For 9 films that contain silicon, we calculated the ionisation energy, minimum direct gap and electron affinity with PBEsol, using SIESTA 5.4.2, and collect the results in the following table. Before these calculations, the structures were relaxed with a different method, PBE.

```json
[
  {"crystal": "SiGeO4(100)", "crystal structure": "P-42_1m", "film": "8.7 Å", "ionisation energy (eV)": 8.210, "minimum direct gap (eV)": 2.605, "electron affinity (eV)": 5.6},
  {"crystal": "Si2GeSnC2(010)", "crystal structure": "Cm", "film": "7.0 Å", "ionisation energy (eV)": 4.712, "minimum direct gap (eV)": 0.429, "electron affinity (eV)": 4.5},
  {"crystal": "ZnSiN2(11-20)", "crystal structure": "P3m1", "film": "13.8 Å", "ionisation energy (eV)": 4.952, "minimum direct gap (eV)": 0.906, "electron affinity (eV)": 4.0},
  {"crystal": "MgSiP2(010)", "crystal structure": "Pna2_1", "film": "12.1 Å", "ionisation energy (eV)": 5.468, "minimum direct gap (eV)": 1.762, "electron affinity (eV)": 3.8},
  {"crystal": "SiGe3(11-20)", "crystal structure": "R3m", "film": "10.0 Å, H-capped", "ionisation energy (eV)": 4.354, "minimum direct gap (eV)": 1.088, "electron affinity (eV)": 3.4},
  {"crystal": "MgSiO3(001)", "crystal structure": "Pnma", "film": "9.7 Å", "ionisation energy (eV)": 6.705, "minimum direct gap (eV)": 3.332, "electron affinity (eV)": 3.4},
  {"crystal": "SiGeSn(010)", "crystal structure": "Cm", "film": "6.3 Å, H-capped", "ionisation energy (eV)": 4.713, "minimum direct gap (eV)": 1.557, "electron affinity (eV)": 3.3},
  {"crystal": "SiGe(10-10)", "crystal structure": "R-3m", "film": "3.4 Å, H-capped", "ionisation energy (eV)": 5.205, "minimum direct gap (eV)": 2.268, "electron affinity (eV)": 2.9},
  {"crystal": "ZrSiC2(11-20)", "crystal structure": "R3m", "film": "6.6 Å", "ionisation energy (eV)": 3.320, "minimum direct gap (eV)": 0.817, "electron affinity (eV)": 2.6}
]
```

The ionisation energy is highest for SiGeO4(100) (8.210 eV) and lowest for ZrSiC2(11-20) (3.320 eV). Looking down the table, one sees that the ionisation energy mostly follows the minimum direct gap: crystals with a larger minimum direct gap usually have a higher ionisation energy. A comparison of SiGe3(11-20) with Si2GeSnC2(010) runs against this tendency: SiGe3(11-20) has a larger minimum direct gap (1.088 eV against 0.429 eV), and yet its ionisation energy, 4.354 eV, is lower than the 4.712 eV of Si2GeSnC2(010).